# Density, volume per atom and formation energy, crystals of space group R3m that contain tellurium

The table lists density, volume per atom and formation energy for 7 crystals of space group R3m that contain tellurium, calculated with rev-vdW-DF2 in CP2K 2026.2.

```
crystal      density (g/cm³)  volume per atom (Å³)  formation energy (eV/atom)
Sc2Ge2Te5                5.4                  29.8                       -0.71
LiAlTe2                  4.0                  30.0                       -0.63
LiInTe2                  4.7                  33.3                       -0.55
LiGaTe2                  4.6                  30.2                       -0.53
ScGe2SbTe5               5.6                  31.1                       -0.42
SnPb2Sb2Te6              6.6                  35.3                       -0.23
Zn2SnSb2Te6              5.7                  33.1                       -0.18
```

The largest volume per atom belongs to SnPb2Sb2Te6 (35.3 Å³), the smallest volume per atom to Sc2Ge2Te5 (29.8 Å³). On the whole, formation energy follows volume per atom: the larger the volume per atom, the higher the formation energy, with exceptions. Compare LiInTe2 and ScGe2SbTe5. LiInTe2 has a larger volume per atom (33.3 Å³ vs 31.1 Å³), but its formation energy is lower: -0.55 eV/atom vs -0.42 eV/atom. The 3 crystals that contain antimony have a mean volume per atom of 33.2 Å³, the rest 30.8 Å³. LiAlTe2 30.0 Å³, LiGaTe2 30.2 Å³, LiInTe2 33.3 Å³: going down the group, volume per atom increases each time. These calculations do not show whether all of these crystals can be made. Some exist only on paper.